Numerical results for crystals of space group Fdd2: formation energy and net spin moment per atom

This table contains 15 crystals of space group Fdd2. For each, the formation energy and net spin moment per atom were calculated with PBE+U in VASP.

| crystal | formation energy (eV/atom) | net moment per atom (μB) |
|---|---|---|
| Mn3CdTeO8 | -1.64 | 0.000 |
| Rb2CoC2O6 | -1.91 | 0.000 |
| CaV2As2O10 | -2.29 | 0.133 |
| SrV2As2O10 | -2.30 | 0.133 |
| SrV2P2O10 | -2.82 | 0.133 |
| KCr3F10 | -3.05 | 0.214 |
| Na2CoSi2O6 | -2.63 | 0.273 |
| Na2CoGe2O6 | -2.01 | 0.273 |
| Na2CoSn2O6 | -1.81 | 0.273 |
| Fe3PbSeO8 | -1.29 | 0.308 |
| Ti2MnP2O10 | -2.91 | 0.333 |
| V3AgF10 | -2.94 | 0.429 |
| NaLiMnO3 | -2.01 | 0.500 |
| NaTiMn2F10 | -3.20 | 0.643 |
| Gd2Mg2Al | -0.11 | 3.241 |

Ordering the crystals by net spin moment per atom gives no recognisable order in the formation energy. For the 11 crystals that contain oxygen, the mean net spin moment per atom is 0.214 μB. The remaining entries average 1.132 μB.